Crystals of two elements: minimum direct gaps

This table holds minimum direct gaps of 12 crystals of two elements. None of it is measured. I calculated everything with G0W0@r2SCAN in VASP. All structures had been relaxed with r2SCAN first. The mean atomic mass column comes straight from the formula.

```json
[
  {"crystal": "Ag2Se", "structure": "Cmcm", "minimum direct gap (eV)": 1.22, "mean atomic mass (u)": 98.24},
  {"crystal": "ZnTe", "structure": "zinc blende", "minimum direct gap (eV)": 2.44, "mean atomic mass (u)": 96.49},
  {"crystal": "ZnTe", "structure": "P6_422", "minimum direct gap (eV)": 1.48, "mean atomic mass (u)": 96.49},
  {"crystal": "BiO2", "structure": "C2/c", "minimum direct gap (eV)": 2.49, "mean atomic mass (u)": 80.33},
  {"crystal": "GaSe", "structure": "Pnnm", "minimum direct gap (eV)": 2.55, "mean atomic mass (u)": 74.35},
  {"crystal": "ZnSe", "structure": "wurtzite", "minimum direct gap (eV)": 2.63, "mean atomic mass (u)": 72.18},
  {"crystal": "SrO", "structure": "rock salt", "minimum direct gap (eV)": 5.31, "mean atomic mass (u)": 51.81},
  {"crystal": "AlAs", "structure": "zinc blende", "minimum direct gap (eV)": 3.25, "mean atomic mass (u)": 50.95},
  {"crystal": "AlAs", "structure": "wurtzite", "minimum direct gap (eV)": 2.80, "mean atomic mass (u)": 50.95},
  {"crystal": "BP", "structure": "wurtzite", "minimum direct gap (eV)": 3.75, "mean atomic mass (u)": 20.89},
  {"crystal": "Al2O3", "structure": "C2/m", "minimum direct gap (eV)": 7.99, "mean atomic mass (u)": 20.39},
  {"crystal": "MgO", "structure": "P4_2/mnm", "minimum direct gap (eV)": 6.03, "mean atomic mass (u)": 20.15}
]
```

Of all entries, Al2O3 has the largest minimum direct gap (7.99 eV) and Ag2Se the smallest (1.22 eV). The mean atomic mass and the minimum direct gap tend to move in opposite directions here. SrO and AlAs (zinc blende) go against this. SrO has the higher mean atomic mass (51.81 u against 50.95 u), yet its minimum direct gap is larger: 5.31 eV against 3.25 eV. 4 crystals contain oxygen. Their minimum direct gap averages 5.46 eV, against 2.52 eV for the remaining ones.